**Calculated defect formation energy and outward shift of the neighbours of point defects in crystals that contain titanium**

Calculations with PBE, run in VASP 6.6.1, provide the defect formation energy and outward shift of the neighbours of the 15 point defects in crystals that contain titanium listed below.

| crystal | crystal structure | defect | defect formation energy (eV) | mean outward shift of neighbours (Å) |
|---|---|---|---|---|
| TiNbSi4 | Amm2 | Ti-on-Si antisite (site 3 of 4), cell of 30 atoms | 0.517 | 0.05 |
| Ti3Co3Si2Ge | P-62m | Ti-on-Si antisite, cell of 27 atoms | 2.678 | 0.10 |
| HfTiB2 | P2_1/m | Ti vacancy, cell of 31 atoms | 4.668 | 0.06 |
| KLiTi4O8 | F-43m | O vacancy (4-fold site), cell of 27 atoms | 5.836 | 0.18 |
| TiTa2C3 | P-3m1 | C vacancy (next to 6 Ta), cell of 23 atoms | 0.611 | 0.03 |
| Mg2TiSiO6 | R3 | Ti vacancy, cell of 39 atoms | 13.912 | 0.19 |
| Ti4Al2CN | P-3m1 | C-on-N antisite, cell of 32 atoms | 1.584 | 0.01 |
| HfTi2N3 | I4/mmm | Hf-on-Ti antisite, cell of 30 atoms | 0.010 | 0.02 |
| HfTiPb2O6 | P4mm | O vacancy (next to 1 Hf), cell of 29 atoms | 5.019 | 0.31 |
| Hf2Ti2CN3 | R-3m | N vacancy (next to 6 Ti), cell of 31 atoms | 2.629 | 0.10 |
| ZrTiSi2 | Pmn2_1 | Ti vacancy, cell of 31 atoms | 3.150 | −0.07 |
| TiRuO4 | P-42_1m | O vacancy (next to 2 Ru and 1 Ti), cell of 23 atoms | 3.620 | 0.21 |
| ZrTiPTe2 | – | Te vacancy (next to 2 Ti and 1 Zr), sheet, cell of 19 atoms | 1.783 | 0.13 |
| TiAl6W | P4/mmm | Ti-on-W antisite, cell of 32 atoms | −1.221 | −0.01 |
| Ti3NbO8 | Pmm2 | Ti vacancy (site 1 of 3), cell of 23 atoms | 8.674 | 0.31 |

The defect formation energy is highest for the Ti vacancy in Mg2TiSiO6, with 13.912 eV, and lowest for the Ti-on-W antisite in TiAl6W, with −1.221 eV. A higher defect formation energy is usually accompanied by a larger outward shift of the neighbours in this table. An exception is the Ti vacancy in ZrTiSi2 compared with the Ti-on-Si antisite in TiNbSi4. Its defect formation energy is higher: 3.150 eV versus 0.517 eV. Its outward shift of the neighbours is smaller: −0.07 Å versus 0.05 Å. Splitting the table into the 5 crystals that contain oxygen and the remainder gives mean defect formation energies of 7.412 eV and 1.641 eV, respectively.